**Table of band gaps: crystals of space group I-42d**

The table below lists the band gaps of 8 crystals of space group I-42d, calculated at the HSEsol level with the unnamed plane-wave code. All structures were first relaxed at the PBEsol level. Unlike the other columns, the mean atomic mass is fixed by the formula and not calculated.

```
crystal  mean atomic mass (u)  band gap (eV)
InCuTe2                108.39           0.91
AlCuTe2                 86.43           2.17
GaCuSe2                 72.80           1.26
CdSiAs2                 72.58           1.41
ZnSnP2                  61.51           1.63
CuSnP2                  61.05           0.00
CdSiP2                  50.61           1.91
BeSnP2                  47.42           1.48
```

For this set of crystals, knowing the band gap gives little guide to the mean atomic mass. Of the crystals listed, AlCuTe2 has the largest band gap (2.17 eV) and CuSnP2 the smallest (0.00 eV).